The table lists the band gaps of 10 crystals of space group R-3m that contain oxygen, calculated with PW91 in SIESTA 5.4.2. The structures were not relaxed with the method used here but were obtained earlier with PBEsol. The mean atomic mass is not a calculated result. It follows directly from the chemical formula.

| crystal | mean atomic mass (u) | band gap (eV) |
|---|---|---|
| Mg3ZnO4 | 25 | 3.422 |
| CoPdO2 | 49 | 0.000 |
| KSbO2 | 48 | 0.163 |
| Mg4ZnO5 | 24 | 3.539 |
| MgNiO2 | 29 | 1.463 |
| Ca4ZnO5 | 31 | 3.465 |
| CoPtO2 | 72 | 0.000 |
| KAsO2 | 37 | 0.471 |
| KBiO2 | 70 | 0.935 |
| ZnCd4O5 | 60 | 0.000 |

Sorted by mean atomic mass, the crystals fall roughly into the reverse order by band gap. A higher mean atomic mass usually comes with a smaller band gap. KBiO2 and CoPdO2 run against this tendency. Although the mean atomic mass of KBiO2 is higher, 70 u as against 49 u, its band gap (0.935 eV) is larger than that of CoPdO2 (0.000 eV). Averaged over the 4 crystals that contain zinc, the band gap is 2.607 eV, compared with 0.505 eV for the rest. In the series KAsO2 0.471 eV, KSbO2 0.163 eV, KBiO2 0.935 eV, one element moves down its group at each step, but the band gap does not change in one direction throughout.